Calculated formation energy and density of states near the Fermi level of crystals that contain aluminium

For 8 crystals that contain aluminium, the formation energy and density of states near the Fermi level were calculated with vdW-DF3-opt2, using Quantum ESPRESSO. The results are gathered in the table below. Unlike the other columns, the mean atomic mass does not come from the calculations but from the formula of each crystal.

| crystal | structure | formation energy (eV/atom) | mean atomic mass (u) | DOS within 0.2 eV of the Fermi level (states/eV per atom) |
|---|---|---|---|---|
| AlB2 | P6/mmm | −0.048 | 16 | 0.13 |
| AlCd2Cu5 | I4/mmm | −0.046 | 71 | 0.24 |
| AlCu5Hg2 | I4/mmm | 0.025 | 93 | 0.25 |
| Zn2AlCu5 | I4/mmm | −0.136 | 59 | 0.27 |
| AlCu5Au2 | I4/mmm | −0.105 | 92 | 0.29 |
| Ti3Al2W | P4/mmm | −0.312 | 64 | 0.67 |
| AlPbTe3 | P-31m | −0.133 | 123 | 0.69 |
| Ti2Al | P6_3/mmc | −0.316 | 41 | 1.14 |

The formation energy of AlCu5Hg2, 0.025 eV/atom, is the highest in the table, while that of Ti2Al, −0.316 eV/atom, is the lowest. If we compare the formation energy with the density of states near the Fermi level, we see a general tendency for a higher formation energy to come with a lower density of states near the Fermi level.

An exception is AlCu5Hg2. Its formation energy (0.025 eV/atom) is higher than that of AlB2 (−0.048 eV/atom), while its density of states near the Fermi level (0.25 states/eV per atom) is higher than that of AlB2 (0.13 states/eV per atom). The mean formation energy is −0.066 eV/atom for the 4 crystals that contain copper, and −0.202 eV/atom for those that do not.